### Table of defect formation energy, outward shift of the neighbours and maximum shift of a host atom for aluminium vacancies

For each of 8 aluminium vacancies, the following table gives the defect formation energy, outward shift of the neighbours and maximum shift of a host atom as calculated with LDA in VASP 6.6.1.

| crystal | crystal structure | defect | defect formation energy (eV) | mean outward shift of neighbours (Å) | max. shift of a host atom (Å) |
|---|---|---|---|---|---|
| GaAlN2 | P3m1 | Al vacancy, cell of 35 atoms | 10.126 | 0.22 | 0.225 |
| Al5GaN6 | Cm | Al vacancy (site 5 of 5), cell of 35 atoms | 10.114 | 0.20 | 0.214 |
| AlIn2AsP2 | P-3m1 | Al vacancy, cell of 23 atoms | 2.585 | 0.08 | 0.079 |
| NbAlRu2 | P4/mmm | Al vacancy, cell of 31 atoms | 3.667 | 0.01 | 0.073 |
| AlRe2B2 | Cmmm | Al vacancy, cell of 24 atoms | 1.516 | -0.01 | 0.093 |
| AlIr | R-3m | Al vacancy, cell of 31 atoms | 2.230 | -0.03 | 0.075 |
| Al10WMo | P312 | Al vacancy (site 2 of 5), cell of 35 atoms | 2.002 | -0.04 | 0.135 |
| AlB3As2P2 | R3m | Al vacancy, cell of 31 atoms | 1.474 | -0.28 | 0.369 |

With 0.369 Å, the Al vacancy in AlB3As2P2 shows the largest maximum shift of a host atom in the table, while the smallest maximum shift of a host atom, 0.073 Å, belongs to the Al vacancy in NbAlRu2. Within this set, the defect formation energy does not follow the maximum shift of a host atom in any obvious way.

Defect energies are for neutral defects, with atoms exchanged with the pure elements.